# Lattice parameter b and mean nearest-neighbour distance of crystals of space group P2_1/m that contain sulfur

The table below lists the lattice parameter b and mean nearest-neighbour distance of 11 crystals of space group P2_1/m that contain sulfur, all calculated with PBE+D3(BJ) in the unnamed code.

| crystal | b (Å) | mean nearest-neighbour distance (Å) |
|---|---|---|
| TiS3 | 3.377 | 2.25 |
| TaSeS | 3.388 | 2.50 |
| SiGeSe2S2 | 3.398 | 2.39 |
| VSnSeS3 | 3.472 | 2.44 |
| GeSnSe2S2 | 3.639 | 2.52 |
| As2SeSCl2 | 3.658 | 2.48 |
| Sn2SeS3 | 3.716 | 2.59 |
| As2SeSBr2 | 3.733 | 2.52 |
| Sn2TeS3 | 3.779 | 2.62 |
| SnTeS | 3.873 | 2.72 |
| BiSbS3 | 3.944 | 2.67 |

The lattice parameter b spans from 3.377 Å for TiS3 up to 3.944 Å for BiSbS3. On the whole, a larger mean nearest-neighbour distance goes along with a larger lattice parameter b in this set. This does not hold for TaSeS and VSnSeS3: the mean nearest-neighbour distance of TaSeS is larger (2.50 Å compared with 2.44 Å), but its lattice parameter b is smaller, 3.388 Å against 3.472 Å.